**Crystals of space group P6_3/mmc that contain oxygen, with calculated density and volume per atom**

The data cover 10 crystals of space group P6_3/mmc that contain oxygen. Their density and volume per atom were computed in VASP 6.6.1 at the LDA level. The column with the mean atomic mass comes from the formula alone.

\begin{tabular}{lrrr}
\hline
crystal & mean atomic mass (u) & density (g/cm³) & volume per atom (Å³) \\
\hline
LiO & 11 & 2.55 & 7.48 \\
CaO & 28 & 2.99 & 15.59 \\
ScHO2 & 19 & 3.33 & 9.71 \\
MnO2 & 29 & 4.36 & 11.04 \\
SrO & 52 & 4.45 & 19.32 \\
YScO3 & 36 & 4.66 & 12.97 \\
BaO & 77 & 5.30 & 24.01 \\
GaO & 43 & 5.79 & 12.30 \\
SnO & 67 & 6.13 & 18.25 \\
PbO & 112 & 9.37 & 19.78 \\
\hline
\end{tabular}

The highest density in the table belongs to PbO, at 9.37 g/cm³. The lowest belongs to LiO, at 2.55 g/cm³. Crystals with a higher density mostly have a higher mean atomic mass as well. This is a tendency, and exceptions occur. Against the trend, the mean atomic mass of ScHO2 is lower than that of CaO, at 19 u against 28 u. This holds although the density of ScHO2 is higher, at 3.33 g/cm³ against 2.99 g/cm³. Density is mean atomic mass over volume per atom. CaO has heavier atoms than ScHO2. Its volume per atom is larger, at 15.59 Å³ against 9.71 Å³. This outweighs the mass, so CaO is less dense. Consider the series CaO 2.99 g/cm³, SrO 4.45 g/cm³, BaO 5.30 g/cm³. One element moves down its group, and the density rises at every step.